I run PBE calculations in VASP for 9 crystals with the rock-salt structure that contain niobium, and the table shows the resulting density and lattice parameter a. No calculation goes into the mean atomic mass. The formula fixes it.

```
crystal  mean atomic mass (u)  density (g/cm³)  a (Å)
NdNb                   118.57             9.09   5.58
NbN                     53.46             8.23   4.42
NbTe                   110.25             7.98   5.68
NbC                     52.46             7.70   4.49
NbI                    109.90             7.65   5.76
SmNb                   121.63             7.59   5.97
NbAs                    83.91             7.57   5.28
NbSi                    60.50             5.90   5.15
SrNb                    90.26             4.74   6.32
```

- The lattice parameter a ranges from 4.42 Å for NbN up to 6.32 Å for SrNb.
- As a rule, though not a strict one, a crystal with a higher mean atomic mass also has a larger lattice parameter a.
- Against this tendency, NdNb has a higher mean atomic mass than SrNb (118.57 u against 90.26 u) and yet a smaller lattice parameter a (5.58 Å against 6.32 Å).